We calculate the shear modulus, mean nearest-neighbour distance and elastic constant C13 of 7 crystals that contain boron with LDA in VASP 6.6.1, and the table below gives the results.

```
crystal  structure  shear modulus (GPa)  mean nearest-neighbour distance (Å)  C13 (GPa)
B2PN           R3m                  196                               1.6733      82.43
GaB2PN2      I-4m2                  172                               1.7599     143.92
AlBSbN         R3m                   60                               1.8317      57.68
KAg2BN2     I4/mmm                    9                               1.9326      88.08
LiBS2         P3m1                   22                               1.9464      24.09
MgTiB4      P6/mmm                  163                               1.9635      51.53
GaBSb2        P3m1                   45                               2.3643      35.15
```

As a tendency, the table pairs a higher elastic constant C13 with a smaller mean nearest-neighbour distance. GaB2PN2 and B2PN go against this tendency: GaB2PN2 has the higher elastic constant C13 (143.92 GPa against 82.43 GPa), yet its mean nearest-neighbour distance is larger, 1.7599 Å against 1.6733 Å. B2PN gives the smallest mean nearest-neighbour distance we find in this table, 1.6733 Å, while GaBSb2 gives the largest mean nearest-neighbour distance, 2.3643 Å.

Calculations like these cannot tell whether every listed crystal can be made, and some exist only on paper.